**Computed density and mean nearest-neighbour distance for crystals that contain rhodium**

Each of the 10 crystals that contain rhodium below is given with its density and mean nearest-neighbour distance. These were calculated with PBEsol in VASP.

```
crystal            density (g/cm³)  mean nearest-neighbour distance (Å)
ZnRhP2 (R3m)                  5.20                                 2.26
Al3Cu2Rh (Fmm2)               6.31                                 2.42
Ti2Rh (I4/mcm)                6.90                                 2.61
Rh2O3 (R-3c)                  8.09                                 2.02
AlCoNiRh (I-4m2)              8.62                                 2.54
CrFeRh4Ge2 (R-3m)            10.29                                 2.55
NiRh (WC type)               10.93                                 2.56
CoRh (P4/mmm)                11.22                                 2.55
Rh5Re3 (Pmm2)                16.09                                 2.66
RhIr3 (C2/m)                 20.25                                 2.69
```

RhIr3 has the largest mean nearest-neighbour distance in the table, 2.69 Å. Rh2O3 has the smallest mean nearest-neighbour distance, 2.02 Å. Crystals with a higher density mostly have a larger mean nearest-neighbour distance too. An exception is CrFeRh4Ge2. It has a higher density than Ti2Rh (10.29 g/cm³ and 6.90 g/cm³), yet a smaller mean nearest-neighbour distance (2.55 Å and 2.61 Å). Rh2O3 and Al3Cu2Rh break the tendency too. Rh2O3 has the higher density, 8.09 g/cm³ against 6.31 g/cm³. Yet its mean nearest-neighbour distance is smaller: 2.02 Å against 2.42 Å.